**Computed change in volume per atom and distance to the site's neighbours, point defects in crystals that contain aluminium**

The data set covers 8 point defects in crystals that contain aluminium. Their change in volume per atom and distance to the site's neighbours are computed values, from PBEsol calculations run in the unnamed code.

```
crystal     crystal structure                      defect  change in volume (%)  mean distance to neighbours (Å)
YAl4N5                   C2/m  Hf-doped, cell of 60 atoms                  0.97                            2.173
YAl2N3                 P2_1/m   C-doped, cell of 24 atoms                  0.78                            2.253
Al2Ga2SnO8               C2/m                    6.25% Cl                  7.11                            2.463
AlGa7Pt4                P-43m  Si-doped, cell of 48 atoms                 -0.35                            2.464
AlGaIn2P4                  Pm                    12.5% Si                  1.16                            2.493
Al3NiCuPt                 R3m                    14.3% Pb                  2.04                            2.718
TaAl4Ir5               P4/mmm  Ti-doped, cell of 40 atoms                 -0.21                            2.835
TaAl3                  I4/mmm  In-doped, cell of 36 atoms                  1.08                            2.865
```

Within this table, change in volume per atom and distance to the site's neighbours show no clear relationship.